Computed outward shift of the neighbours, maximum shift of a host atom and defect formation energy for point defects in crystals that contain indium

Calculations with PBEsol in VASP yield the outward shift of the neighbours, maximum shift of a host atom and defect formation energy of the 8 point defects in crystals that contain indium in the table.

```
crystal      crystal structure                                                                        defect  mean outward shift of neighbours (Å)  max. shift of a host atom (Å)  defect formation energy (eV)
Sc3In2N5                  R-3m                                    N vacancy (next to 6 In), cell of 29 atoms                                  0.02                          0.047                         1.514
Y2Sc2InN5                  R3m                              Sc-on-Y antisite (site 1 of 2), cell of 30 atoms                                 -0.07                          0.078                        -0.335
AlGaIn2N4                  I-4  In-on-Al antisite, +1.5% biaxial strain in the (001) plane, cell of 32 atoms                                  0.21                          0.211                         3.255
GaIn2Cu3Se6              P-4m2                                                  In vacancy, cell of 23 atoms                                 -0.19                          0.213                         2.764
InCuO2                    R-3m                                           In-on-Cu antisite, cell of 28 atoms                                  0.10                          0.255                         0.029
Ga3InAsP3                   Cm                                    Ga vacancy (site 3 of 3), cell of 31 atoms                                 -0.22                          0.284                         4.038
ScGa2InO6                 P3m1                                    O vacancy (next to 4 Ga), cell of 29 atoms                                  0.01                          0.354                         4.728
Al3Ga2InP6                  Cm                                    Al vacancy (site 3 of 3), cell of 35 atoms                                 -0.65                          2.184                         3.669
```

The maximum shift of a host atom of the Al vacancy in Al3Ga2InP6, 2.184 Å, is the largest in the table, and that of the N vacancy in Sc3In2N5, 0.047 Å, is the smallest. Crystals with a larger maximum shift of a host atom tend to have a higher defect formation energy as well. The tendency does not hold for the In-on-Cu antisite in InCuO2 and the In-on-Al antisite in AlGaIn2N4: the maximum shift of a host atom of the In-on-Cu antisite in InCuO2 is larger (0.255 Å against 0.211 Å), but its defect formation energy, 0.029 eV, is lower than that of the In-on-Al antisite in AlGaIn2N4, 3.255 eV.

Energies are for neutral defects whose atoms are exchanged with the pure elements.